Table: volume per atom, band gap and density for crystals of space group Pnma

Below are calculated volume per atom, band gap and density for 6 crystals of space group Pnma. The method throughout is PBEsol, and the code is GPAW.

| crystal | volume per atom (Å³) | band gap (eV) | density (g/cm³) |
|---|---|---|---|
| Mg2SiO4 | 10.45 | 4.68 | 3.2 |
| Na2ZnBr4 | 29.45 | 3.76 | 3.5 |
| ZnSiO3 | 8.36 | 3.73 | 5.6 |
| Ba5P4 | 31.65 | 0.83 | 4.7 |
| FeMoP | 11.86 | 0.00 | 8.5 |
| Nb2C | 13.71 | 0.00 | 8.0 |

If you sort by band gap, you will see the density fall as the band gap rises for most of the crystals, though not for every one. An exception to watch for is ZnSiO3. Its band gap of 3.73 eV is above the 0.83 eV of Ba5P4, and still its density (5.6 g/cm³) is higher than that of Ba5P4 (4.7 g/cm³).